Films with (0001) faces: work function and density of states near the Fermi level

Using SIESTA at the PBE level, we have calculated the work function and density of states near the Fermi level of 13 films with (0001) faces, and the table below sets them side by side. Before these calculations were made, the crystal structures had been relaxed with a different method, PBEsol.

```
crystal          crystal structure                     film  work function (eV)  DOS within 0.2 eV of the Fermi level (states/eV per atom)
BaPb3(0001)                   R-3m                    5.7 Å               2.240                                                      0.441
Ti2O3(0001)                   R-3c                    9.3 Å               2.498                                                      1.029
Lu(0001)                       hcp                    8.0 Å               2.731                                                      1.747
YHf(0001)                        –  11 Å, Hf at the surface               3.398                                                      2.072
TaGe2(0001)                      –  11 Å, Ge at the surface               4.204                                                      0.701
Mn3Sn(0001)               P6_3/mmc                    4.2 Å               4.207                                                      1.263
Ta5Si4Ge6(0001)                  –  11 Å, Si at the surface               4.241                                                      0.659
Ti3S4(0001)                 P6_3/m                    8.4 Å               4.276                                                      0.762
Fe3Sn(0001)               P6_3/mmc                    8.5 Å               4.307                                                      0.793
Co3Si(0001)               P6_3/mmc                    7.8 Å               4.769                                                      1.606
TaCo3(0001)                   R-3m                   10.3 Å               4.804                                                      1.507
Co(0001)                  P6_3/mmc                    4.0 Å               4.857                                                      0.767
Ta5Co9Ag6(0001)                  –  10 Å, Ag at the surface               4.939                                                      0.651
```

Setting the work function beside the density of states near the Fermi level, we see no recognizable trend in the values of this table.